Calculated band gap and mean nearest-neighbour distance, crystals of space group P2_1/c that contain tellurium

The table lists band gap and mean nearest-neighbour distance for 12 crystals of space group P2_1/c that contain tellurium. We compute all values with PBE in VASP.

| crystal | band gap (eV) | mean nearest-neighbour distance (Å) |
|---|---|---|
| GeTe2O6 | 3.799 | 1.91 |
| Na2ZnTe2 | 1.695 | 2.85 |
| CaMgTe4 | 1.395 | 2.89 |
| SrMgTe4 | 1.366 | 2.92 |
| BaMgTe4 | 1.017 | 2.97 |
| TeSeO6 | 0.839 | 1.85 |
| LaAgTeS | 0.707 | 2.69 |
| MgBeTe4 | 0.535 | 2.72 |
| VTeO4 | 0.374 | 1.87 |
| Ag2Te | 0.000 | 2.88 |
| FeTeS | 0.000 | 2.39 |
| PdTeSe | 0.000 | 2.59 |

The mean nearest-neighbour distance and the band gap vary here without any clear connection. The band gap declines steadily down the group: CaMgTe4 1.395 eV, SrMgTe4 1.366 eV, BaMgTe4 1.017 eV. Only one element differs between neighbours.